## Crystals that contain gallium: maximum zone-centre phonon frequency without LO shift, bulk modulus, volume per atom and linear thermal expansion coefficient at 300 K

Below are the maximum zone-centre phonon frequency without LO shift, bulk modulus, volume per atom and linear thermal expansion coefficient at 300 K for 10 crystals that contain gallium. I computed every value with PET-OMAD-S in UPET 0.3.1.

```
crystal	max. phonon at Γ, no LO shift (cm⁻¹)	bulk modulus (GPa)	volume per atom (Å³)	linear thermal expansion at 300 K (×10⁻⁶/K)
V2Ga (I4/mmm)	265	157.6	13.511	9.0
Ga2InP3 (Imm2)	364	73.2	21.755	5.1
VGaO4 (Cmcm)	942	98.9	11.499	10.6
Al2GaPN2 (Cm)	668	135.8	13.379	4.2
GaInP2 (R3m)	345	70.1	22.750	4.7
GaInBP3 (P3m1)	705	85.2	18.683	5.5
LiGa2Ir (Heusler)	369	127.7	13.584	13.9
GaIn2N3 (I-4m2)	600	144.3	14.048	4.4
Ga3AsP2 (Imm2)	363	72.5	20.923	4.8
GaBP2 (R3m)	708	108.4	15.547	4.8
```

The volume per atom of GaInP2, 22.750 Å³, is the largest volume per atom here, while that of VGaO4, 11.499 Å³, is the smallest volume per atom. The volume per atom and the bulk modulus tend to move in opposite directions in this table, although a few rows break the pattern.

GaIn2N3 and VGaO4 do not fit the trend: volume per atom 14.048 Å³ against 11.499 Å³, yet bulk modulus 144.3 GPa against 98.9 GPa, so the bulk modulus of GaIn2N3 is higher. Taking only the 6 crystals that contain phosphorus, I get a mean volume per atom of 18.840 Å³. The others give 13.160 Å³.